I ran SevenNet-0 calculations in SevenNet for 16 crystals that contain chlorine, and the table gives the resulting density, volume per atom and formation energy. The mean atomic mass follows from the formula alone and was not calculated. These results say nothing about whether all the crystals can be made, and a number of them are purely hypothetical.

| crystal | structure | density (g/cm³) | volume per atom (Å³) | formation energy (eV/atom) | mean atomic mass (u) |
|---|---|---|---|---|---|
| NaLi3H8Cl4O4 | C2/m | 1.7 | 12.28 | −1.408 | 12.88 |
| NaH2ClO | Cmcm | 1.8 | 14.46 | −1.396 | 15.29 |
| Na2ClF | P4/mmm | 2.2 | 18.71 | −2.179 | 25.11 |
| RbKAl2Cl8 | Cmmm | 2.3 | 27.44 | −1.694 | 38.51 |
| RbCl | rock salt | 2.7 | 37.81 | −2.024 | 60.46 |
| CsRbSnBrCl5 | Imm2 | 3.2 | 34.28 | −1.556 | 66.03 |
| Ba4Mg2P3Cl3 | C2/m | 3.4 | 32.72 | −1.456 | 66.43 |
| Cs2ScAgCl6 | Fm-3m | 3.5 | 29.86 | −1.881 | 63.13 |
| Rb2HfI2Cl4 | I4/mmm | 3.7 | 37.37 | −1.839 | 82.78 |
| Cs3Mg3Br7Cl2 | C2/m | 3.7 | 33.09 | −1.825 | 73.46 |
| Cd3Br3ClF2 | Fmm2 | 3.9 | 30.62 | −1.286 | 72.27 |
| Cs2CdPbBr5Cl | Pmmm | 4.4 | 38.77 | −1.404 | 102.04 |
| LaCN2Cl | P2_1/m | 4.4 | 16.25 | −1.342 | 42.88 |
| Cs2HgPdI5Cl | Fmm2 | 4.8 | 43.26 | −0.979 | 124.28 |
| LuClO | P4/nmm | 6.6 | 18.94 | −3.131 | 75.47 |
| Au4BrCl3 | P4/mmm | 10.0 | 20.21 | 0.170 | 121.77 |

Of the crystals listed, Cs2HgPdI5Cl has the largest volume per atom, at 43.26 Å³, while NaLi3H8Cl4O4 has the smallest, at 12.28 Å³. Crystals with a higher mean atomic mass tend to have a larger volume per atom as well, although the trend is not strict. One departure from the trend: Au4BrCl3 has a higher mean atomic mass than RbCl (121.77 u versus 60.46 u), while its volume per atom is smaller (20.21 Å³ versus 37.81 Å³).